Computed change in volume per atom and distance to the site's neighbours for point defects in crystals that contain tellurium

For 8 point defects in crystals that contain tellurium we calculated the change in volume per atom and distance to the site's neighbours with PBEsol, using VASP. The results are collected in the table below.

```
crystal,crystal structure,defect,change in volume (%),mean distance to neighbours (Å)
Mg2Cd3Te5,R3m,"In-doped, cell of 30 atoms",1.45,2.920
Cd2TeSe,R3m,25% N,-7.82,2.177
In2Hg5Te8,I-4m2,"Tl-doped, cell of 30 atoms",1.45,2.956
ZnCdTe2,P-4m2,6.25% Bi,0.30,2.729
ZnHgTeSe,R3m,"P-doped, cell of 28 atoms",-3.07,2.407
ZnTe,I-4m2,"6.25% Li, +1.5% biaxial strain in the (001) plane",-0.20,2.668
In2TeC,R3m,"Cl-doped, cell of 28 atoms",-1.10,2.889
ZnCd2HgTe4,P3m1,"As-doped, cell of 32 atoms",-1.67,2.530
```

In most rows, a larger distance to the site's neighbours is paired with a larger change in volume per atom. Treat this as a tendency, not a rule. A counterexample: Cl-doped In2TeC (distance to the site's neighbours 2.889 Å, change in volume per atom -1.10 %) and ZnCdTe2 with 6.25% Bi (distance to the site's neighbours 2.729 Å, change in volume per atom 0.30 %). The distance to the site's neighbours of Cl-doped In2TeC is larger, yet its change in volume per atom is smaller.